Volume per atom, density and formation energy of crystals of four elements

For 13 crystals of four elements, the volume per atom, density and formation energy were calculated with SevenNet-0, using SevenNet 0.13.0. The results are given in the following table. Unlike the other columns, the mean atomic mass was derived from the formula of each crystal rather than calculated.

```json
[
  {"crystal": "AlInSbAs (P3m1)", "volume per atom (Å³)": 29.91, "mean atomic mass (u)": 84.6, "density (g/cm³)": 4.698, "formation energy (eV/atom)": -0.220},
  {"crystal": "Zn2PHS5 (P-1)", "volume per atom (Å³)": 20.84, "mean atomic mass (u)": 35.9, "density (g/cm³)": 2.860, "formation energy (eV/atom)": -0.406},
  {"crystal": "Zn3Be3Se2S4 (Cm)", "volume per atom (Å³)": 18.38, "mean atomic mass (u)": 42.4, "density (g/cm³)": 3.834, "formation energy (eV/atom)": -0.847},
  {"crystal": "Y2ScInN4 (Pmmm)", "volume per atom (Å³)": 13.70, "mean atomic mass (u)": 49.2, "density (g/cm³)": 5.963, "formation energy (eV/atom)": -1.281},
  {"crystal": "Hf2Ti3NbN6 (Cm)", "volume per atom (Å³)": 10.62, "mean atomic mass (u)": 56.5, "density (g/cm³)": 8.827, "formation energy (eV/atom)": -1.668},
  {"crystal": "Na4TaSb3O12 (P-1)", "volume per atom (Å³)": 11.88, "mean atomic mass (u)": 41.5, "density (g/cm³)": 5.804, "formation energy (eV/atom)": -1.871},
  {"crystal": "Sc2ZnN2F2 (F-43m)", "volume per atom (Å³)": 13.83, "mean atomic mass (u)": 31.6, "density (g/cm³)": 3.796, "formation energy (eV/atom)": -1.951},
  {"crystal": "Ce2InRuO6 (P4/mmm)", "volume per atom (Å³)": 13.40, "mean atomic mass (u)": 59.2, "density (g/cm³)": 7.336, "formation energy (eV/atom)": -1.974},
  {"crystal": "Ti2NbPbO6 (R32)", "volume per atom (Å³)": 11.79, "mean atomic mass (u)": 49.2, "density (g/cm³)": 6.929, "formation energy (eV/atom)": -2.254},
  {"crystal": "RbLiNb2O6 (R32)", "volume per atom (Å³)": 12.95, "mean atomic mass (u)": 37.4, "density (g/cm³)": 4.798, "formation energy (eV/atom)": -2.358},
  {"crystal": "Rb3TaNb2O9 (Cm)", "volume per atom (Å³)": 14.14, "mean atomic mass (u)": 51.1, "density (g/cm³)": 6.007, "formation energy (eV/atom)": -2.467},
  {"crystal": "Ba3ZrTi2O9 (P4/mmm)", "volume per atom (Å³)": 13.95, "mean atomic mass (u)": 49.5, "density (g/cm³)": 5.897, "formation energy (eV/atom)": -3.160},
  {"crystal": "La2YAlO6 (P2_1)", "volume per atom (Å³)": 15.24, "mean atomic mass (u)": 49.0, "density (g/cm³)": 5.335, "formation energy (eV/atom)": -3.428}
]
```

- The volume per atom and the density tended to move in opposite directions: where the volume per atom was larger, the density was usually lower.
- An exception to this tendency was Rb3TaNb2O9: its volume per atom was larger than that of RbLiNb2O6 (14.14 Å³ against 12.95 Å³), yet its density was higher (6.007 g/cm³ against 4.798 g/cm³).
- Although Rb3TaNb2O9 had the larger volume per atom, it was the denser of the two because its atoms were heavier on average, with a mean atomic mass of 51.1 u against 37.4 u for RbLiNb2O6.
- The volume per atom was largest for AlInSbAs, at 29.91 Å³, and smallest for Hf2Ti3NbN6, at 10.62 Å³.
- Among the crystals in the table, 3 contain indium. Their mean volume per atom was 19.00 Å³, while that of the others was 14.36 Å³.